For 11 crystals that contain titanium, we calculated minimum direct gaps with PBE as implemented in SIESTA 5.4.2, and the results are collected below. The geometries come from an earlier relaxation with LDA. The mean atomic mass simply comes from the formula and is not an output of the calculations.

```
crystal                minimum direct gap (eV)  mean atomic mass (u)
Hf4TiSi2SnO16 (P-4m2)                     3.88                  49.7
TiTl4SnF12 (P-3m1)                        3.71                  67.3
TiGe3C4 (P3m1)                            1.51                  39.2
Hf4TiSi2GeO16 (P-4m2)                     4.21                  47.8
TiSi3C4 (P3m1)                            1.10                  22.5
ZrHf4TiSi2O16 (P-4m2)                     4.10                  48.6
Sr2TiSnO6 (P4mm)                          3.34                  43.8
Ti3SiC4 (P-43m)                           0.70                  27.5
Mg2TiGeO6 (R3)                            3.43                  26.5
Ti3SnC4 (P-43m)                           1.38                  38.8
ZrTiO4 (P2_1)                             2.66                  33.8
```

As a rule, crystals with a higher mean atomic mass here also have a larger minimum direct gap, though not every pair follows it. The tendency does not hold for TiTl4SnF12 and Hf4TiSi2GeO16. The mean atomic mass is 67.3 u for TiTl4SnF12 and 47.8 u for Hf4TiSi2GeO16, while the minimum direct gap is 3.71 eV and 4.21 eV respectively, so the minimum direct gap of TiTl4SnF12 is smaller. Averaged over the 4 crystals that contain carbon, the minimum direct gap is 1.17 eV, compared with 3.62 eV for the rest. Looking at the minimum direct gap, Hf4TiSi2GeO16 sits at the top with 4.21 eV, while Ti3SiC4 is at the bottom with 0.70 eV.